For 7 crystals of space group P3m1 that contain carbon, the table gives the density, volume per atom and formation energy, as calculated with PBEsol in VASP.

| crystal | density (g/cm³) | volume per atom (Å³) | formation energy (eV/atom) |
|---|---|---|---|
| Si3C13 | 3.5 | 7.23 | 0.2687 |
| YbSiCO | 6.4 | 14.89 | -0.2522 |
| Si5Pb3C4 | 6.6 | 16.98 | 0.7199 |
| VMoC2 | 7.3 | 9.68 | -0.1643 |
| CrMoCN | 8.0 | 9.05 | -0.3648 |
| TaAlC2 | 8.1 | 11.87 | 0.0459 |
| Hf5NbAl2C4 | 10.3 | 14.64 | -0.8323 |

Sorting by density gives no clear order in the volume per atom. ρ = (mean atomic mass / volume per atom) × 1.6605, with mass in u, volume in Å³, and ρ in g/cm³. Si5Pb3C4 has the largest volume per atom in the table, 16.98 Å³, and Si3C13 the smallest, 7.23 Å³.